**Density, mean nearest-neighbour distance and maximum atomic spin moment of crystals of two elements**

This table collects calculated values for 10 crystals of two elements. The properties shown are density, mean nearest-neighbour distance and maximum atomic spin moment, and every value comes from TM calculations in VASP.

| crystal | structure | density (g/cm³) | mean nearest-neighbour distance (Å) | max. spin moment of an atom (μB) |
|---|---|---|---|---|
| MnTe | zinc blende | 4.88 | 2.72 | 4.37 |
| MnCd2 | P4/mmm | 7.26 | 2.76 | 3.54 |
| MnN | I4/mmm | 6.46 | 2.05 | 3.21 |
| MnSn2 | P4/mmm | 7.53 | 2.76 | 3.04 |
| MnZn2 | P4/mmm | 6.32 | 2.52 | 3.01 |
| CoNi | CsCl type | 9.13 | 2.40 | 1.80 |
| CoCu | CsCl type | 9.32 | 2.42 | 1.53 |
| Ni3Pt | Cu3Au type | 13.15 | 2.55 | 0.76 |
| VAu | P4/nmm | 13.51 | 2.66 | 0.69 |
| TaCo2 | cubic Laves | 13.42 | 2.49 | 0.36 |

Comparing any two crystals in the table, the one with the larger maximum atomic spin moment will usually have the lower density. This is a general pattern rather than a rule without exceptions. MnCd2 does not follow this pattern. Its maximum atomic spin moment of 3.54 μB is larger than the 3.01 μB of MnZn2, yet its density, 7.26 g/cm³, is higher than that of MnZn2 (6.32 g/cm³). The crystal with the largest maximum atomic spin moment is MnTe (4.37 μB), and the one with the smallest maximum atomic spin moment is TaCo2 (0.36 μB).